**Point defects in crystals that contain sodium, calculated outward shift of the neighbours and maximum gap near the Fermi level**

10 point defects in crystals that contain sodium. Columns: outward shift of the neighbours and maximum gap near the Fermi level. Values calculated with r2SCAN, run in VASP 6.6.1.

| crystal | crystal structure | defect | mean outward shift of neighbours (Å) | max. gap near the Fermi level (eV) |
|---|---|---|---|---|
| Na3BiSe4 | I-43m | Bi vacancy, cell of 31 atoms | −0.82 | 0.7 |
| NaAlI4 | Pnma | I vacancy (site 1 of 3), cell of 23 atoms | −0.20 | 1.5 |
| Na2Sb4O11 | R-3c | O vacancy (site 3 of 3), cell of 33 atoms | −0.12 | 1.3 |
| NaLiSiH6 | F-43m | H vacancy, cell of 35 atoms | −0.07 | 1.1 |
| NaMgBO3 | C2/c | Mg-on-Na antisite, cell of 36 atoms | −0.06 | 4.3 |
| NaSnSb | P6_3mc | Sn-on-Na antisite, cell of 24 atoms | −0.05 | 0.3 |
| K2NaAlF6 | Fm-3m | Al vacancy, cell of 39 atoms | 0.01 | 5.9 |
| NaH2N | Fddd | H vacancy, cell of 31 atoms | 0.04 | 1.5 |
| NaTaN2 | R-3m | N vacancy, cell of 27 atoms | 0.16 | 1.6 |
| Na3BiO4 | P2/c | Bi vacancy, cell of 31 atoms | 0.22 | 0.5 |

Outward shift of the neighbours and maximum gap near the Fermi level show no consistent trend here. The largest maximum gap near the Fermi level belongs to the Al vacancy in K2NaAlF6 (5.9 eV) and the smallest to the Sn-on-Na antisite in NaSnSb (0.3 eV).